Calculated values of electron affinity, band gap and ionisation energy for 19 films with (100) faces follow. Method: PBEsol. Program: CP2K 2026.2. The crystal structures were relaxed beforehand with PBE.

| crystal | crystal structure | film | electron affinity (eV) | band gap (eV) | ionisation energy (eV) |
|---|---|---|---|---|---|
| Na2PdAs2(100) | Cmcm | 6.0 Å | 2.222 | 0.21 | 2.434 |
| LaCuSeO(100) | P4/nmm | 8.1 Å | 2.253 | 1.42 | 3.672 |
| TiBrCl(100) | P4/nmm | 6.9 Å | 3.716 | 0.51 | 4.229 |
| Cs2Se3(100) | Cmc2_1 | 16.2 Å | 3.565 | 0.80 | 4.368 |
| AlGa4As5(100) | I-4 | 13.6 Å | 3.573 | 0.80 | 4.372 |
| Sc2GeTe4(100) | I-4m2 | 8.9 Å | 4.347 | 0.59 | 4.932 |
| Al3Ga2As3P2(100) | Imm2 | 8.0 Å | 4.284 | 1.16 | 5.439 |
| TeSe(100) | C2 | 11.0 Å | 4.813 | 0.63 | 5.441 |
| Sr2TiSnO6(100) | I4/m | 5.7 Å | 2.558 | 2.94 | 5.502 |
| GaAlN2(100) | Pca2_1 | 8.2 Å | 3.744 | 2.02 | 5.764 |
| BaSrZrHfO6(100) | I-4 | 11.7 Å | 2.157 | 3.63 | 5.782 |
| HfTiO4(100) | C2/m | 10.3 Å | 3.830 | 2.31 | 6.139 |
| PbSbClO2(100) | Cmcm | 5.7 Å | 4.450 | 1.96 | 6.406 |
| NaTaO3(100) | Cmcm | 10.8 Å | 3.569 | 3.51 | 7.079 |
| SiO2(100) | I4_1/amd | 5.3 Å | 3.205 | 3.99 | 7.194 |
| SrBr2(100) | Pnma | 5.8 Å | 2.791 | 4.43 | 7.218 |
| ZrO2(100) | Pca2_1 | 5.3 Å | 3.748 | 3.67 | 7.421 |
| MgNiF4(100) | Cmmm | 6.6 Å | 6.635 | 1.23 | 7.870 |
| MgF2(100) | – | 9 Å, F at the surface | 3.189 | 6.28 | 9.473 |

Where the band gap is larger, the ionisation energy is mostly higher as well. BaSrZrHfO6(100) and MgNiF4(100) run against the tendency. BaSrZrHfO6(100) has the larger band gap, 3.63 eV against 1.23 eV, yet the lower ionisation energy, 5.782 eV against 7.870 eV.